**Computed maximum atomic spin moment and gap between filled and empty levels for point defects in crystals that contain magnesium**

Below are maximum atomic spin moment and gap between filled and empty levels of 9 point defects in crystals that contain magnesium, calculated with LAK using VASP. The structures were relaxed with r2SCAN beforehand.

```
crystal,crystal structure,defect,max. spin moment of an atom (μB),gap between filled and empty levels (eV)
MgO2,Pa-3,3.12% B,0.14,0.000
MgS,wurtzite,"Mg vacancy, cell of 35 atoms",0.31,0.000
Mg2SiSnO6,R3,"Ga-doped, cell of 40 atoms",0.11,0.000
MgMnO3,R-3,"Sn-doped, cell of 40 atoms",3.42,0.000
Mg2V2O7,P-1,3.57% As,1.00,0.430
Mg2ZnO3,P-3m1,"Ag-doped, cell of 24 atoms",0.47,0.581
MgO,rock salt,"Au-doped, cell of 32 atoms",0.54,1.070
Mg4AsBr3Cl2,P-62m,"Se-doped, cell of 30 atoms",0.30,1.338
NaMgBO3,C2/c,"Pb-doped, cell of 36 atoms",0.29,1.499
```

In this set, the gap between filled and empty levels shows no clear trend with the maximum atomic spin moment.